Using VASP with PBEsol, maximum shift of a host atom, outward shift of the neighbours, defect formation energy and maximum gap near the Fermi level were computed for 12 point defects in crystals that contain hafnium, and these values make up the table below.

| crystal | crystal structure | defect | max. shift of a host atom (Å) | mean outward shift of neighbours (Å) | defect formation energy (eV) | max. gap near the Fermi level (eV) |
|---|---|---|---|---|---|---|
| Ba2HfTiO6 | Amm2 | O vacancy (next to 1 Ti), cell of 29 atoms | 0.332 | 0.32 | 5.698 | 2.204 |
| HfSiC2 | P6_3mc | Si-on-C antisite (next to 1 Hf and 3 Si), cell of 32 atoms | 0.740 | 0.29 | 0.743 | 0.603 |
| Li2HfMoO6 | R3 | Li vacancy (3-fold site), cell of 39 atoms | 1.294 | 0.17 | 4.981 | 2.259 |
| ZrHfGe2O8 | P422 | Zr-on-Ge antisite, cell of 24 atoms | 0.182 | 0.17 | -4.734 | 3.539 |
| ZrHf3O8 | I-42m | Zr-on-Hf antisite (site 1 of 2), cell of 24 atoms | 0.018 | 0.02 | 0.300 | 4.299 |
| ZrHfO4 | I4_1/a | Zr-on-Hf antisite, cell of 24 atoms | 0.018 | 0.02 | 0.297 | 4.162 |
| ZrHf2TiO8 | Pm | Zr-on-Hf antisite (site 2 of 2), cell of 24 atoms | 0.018 | 0.01 | 0.291 | 2.241 |
| Hf3TiO8 | P-43m | O vacancy (3-fold site), cell of 23 atoms | 0.115 | -0.01 | 6.153 | 2.629 |
| HfO2 | P2_1/c | O vacancy (3-fold site), cell of 23 atoms | 0.069 | -0.01 | 1.180 | 2.768 |
| HfTiO4 | P2_1/m | Ti-on-Hf antisite, cell of 24 atoms | 0.157 | -0.09 | 1.189 | 3.074 |
| Hf2TiSnO8 | Immm | O vacancy (next to 2 Hf and 1 Sn), cell of 23 atoms | 0.531 | -0.09 | 4.711 | 0.970 |
| HfSnO4 | Cmmm | O vacancy (next to 2 Hf and 1 Sn), −0.75% biaxial strain in the (001) plane, cell of 23 atoms | 0.643 | -0.11 | 4.799 | 2.174 |

The maximum gap near the Fermi level ranges from 0.603 eV for the Si-on-C antisite in HfSiC2 up to 4.299 eV for the Zr-on-Hf antisite in ZrHf3O8. As a rule, though not without exceptions, a larger maximum shift of a host atom goes with a smaller maximum gap near the Fermi level in this table.

Against the tendency, the Zr-on-Ge antisite in ZrHfGe2O8 combines a larger maximum shift of a host atom than the Zr-on-Hf antisite in ZrHf2TiO8 (0.182 Å against 0.018 Å) with a maximum gap near the Fermi level that is larger (3.539 eV against 2.241 eV). The 4 crystals that contain zirconium have a mean maximum gap near the Fermi level of 3.560 eV. The others average 2.085 eV.

The defects are neutral, and their energies are for atoms exchanged with the pure elements.